## Band gaps of crystals of three elements

Table of band gaps, calculated with HSEsol in VASP 6.6.1, covering 13 crystals of three elements. The crystal structures used here come from relaxations done with r2SCAN+D3(BJ). Unlike the other columns, the mean atomic mass follows from the formula alone.

\begin{tabular}{lrrr}
\hline
crystal & structure & band gap (eV) & mean atomic mass (u) \\
\hline
GaB2N3 & P-6m2 & 0.00 & 22 \\
VSnSe4 & P2/m & 0.00 & 81 \\
ZnSnN2 & R3m & 0.00 & 53 \\
NbSi2Bi & P6\_3mc & 0.00 & 90 \\
MoTeSe & Pmn2\_1 & 0.18 & 101 \\
BiSbSe3 & R3m & 0.48 & 114 \\
ZnGeSe3 & R-3 & 0.51 & 75 \\
GePBr & P6\_3mc & 0.83 & 61 \\
W4Se5O3 & Cm & 1.12 & 98 \\
ZnSnN2 & P2\_1/c & 1.30 & 53 \\
WMoS4 & Cm & 1.41 & 68 \\
AlInSe2 & Cm & 2.11 & 75 \\
ScHO2 & Cmc2\_1 & 6.22 & 19 \\
\hline
\end{tabular}

In this table the mean atomic mass and the band gap show no clear relation.